Results for crystals of space group P-6: maximum zone-centre phonon frequency without LO shift, Poisson's ratio, Young's modulus and formation energy

Below are 7 crystals of space group P-6. Their maximum zone-centre phonon frequency without LO shift, Poisson's ratio, Young's modulus and formation energy come from calculations with PBEsol, run in the unnamed plane-wave code.

| crystal | max. phonon at Γ, no LO shift (cm⁻¹) | Poisson's ratio | Young's modulus (GPa) | formation energy (eV/atom) |
|---|---|---|---|---|
| Zr3Si3N8 | 949.93 | 0.39 | 83 | -1.1674 |
| ZrTaVN3 | 723.17 | 0.27 | 389 | -1.2816 |
| HfTaVN3 | 714.19 | 0.26 | 396 | -1.2667 |
| TiTaVN3 | 713.31 | 0.26 | 418 | -1.3271 |
| Ta2MoN3 | 673.19 | 0.31 | 367 | -0.9655 |
| TaWMoP3 | 427.44 | 0.25 | 356 | -0.7722 |
| Pt6SiGe2 | 363.14 | 0.41 | 113 | -0.4689 |

The highest maximum zone-centre phonon frequency without LO shift in this set belongs to Zr3Si3N8, and the lowest maximum zone-centre phonon frequency without LO shift belongs to Pt6SiGe2. Their values are 949.93 cm⁻¹ and 363.14 cm⁻¹. Most crystals with a higher formation energy have a lower maximum zone-centre phonon frequency without LO shift. This is a tendency, not a strict rule. The tendency does not hold everywhere. Take Zr3Si3N8 and TiTaVN3. The formation energy of Zr3Si3N8 is -1.1674 eV/atom and that of TiTaVN3 is -1.3271 eV/atom, so Zr3Si3N8 has the higher formation energy. Even so, the maximum zone-centre phonon frequency without LO shift of Zr3Si3N8 is higher than that of TiTaVN3, 949.93 cm⁻¹ compared with 713.31 cm⁻¹. Down the group, the maximum zone-centre phonon frequency without LO shift changes without a consistent direction: TiTaVN3 713.31 cm⁻¹, ZrTaVN3 723.17 cm⁻¹, HfTaVN3 714.19 cm⁻¹.